The following table gives calculated Fermi velocity, density of states near the Fermi level, formation energy and maximum zone-centre phonon frequency without LO shift for 10 crystals of two elements. The calculations used PBE+D3(BJ) as implemented in GPAW.

```
crystal  structure  mean Fermi velocity (×10⁵ m/s)  DOS within 0.2 eV of the Fermi level (states/eV per atom)  formation energy (eV/atom)  max. phonon at Γ, no LO shift (cm⁻¹)
GeSe2    CdI2 type                            3.35                                                        0.3                      -0.166                                278.33
TiSe2    CdI2 type                            4.18                                                        0.3                      -1.123                                312.07
WGe2        I4/mmm                            4.69                                                        0.3                      -0.046                                275.53
NbS2     CdI2 type                            4.85                                                        0.5                      -1.164                                405.84
TaSe2         R-3m                            5.33                                                        0.5                      -0.788                                269.35
TaSe2    CdI2 type                            5.70                                                        0.5                      -0.799                                268.63
WP2         I4/mmm                            6.84                                                        0.6                      -0.155                                353.71
PdAs2       I4/mmm                            7.91                                                        0.4                      -0.066                                168.21
CuBi2       I4/mmm                            8.78                                                        0.5                       0.179                                107.57
CdAg     CsCl type                           14.57                                                        0.3                      -0.076                                140.88
```

NbS2 shows the highest maximum zone-centre phonon frequency without LO shift in the table (405.84 cm⁻¹), while CuBi2 shows the lowest maximum zone-centre phonon frequency without LO shift (107.57 cm⁻¹). In most pairs of crystals, the one whose maximum zone-centre phonon frequency without LO shift is higher has the lower Fermi velocity. One departure from the trend concerns NbS2 and GeSe2. The maximum zone-centre phonon frequency without LO shift is 405.84 cm⁻¹ for NbS2 and 278.33 cm⁻¹ for GeSe2, while the Fermi velocity is 4.85 ×10⁵ m/s and 3.35 ×10⁵ m/s respectively, so the Fermi velocity of NbS2 is higher.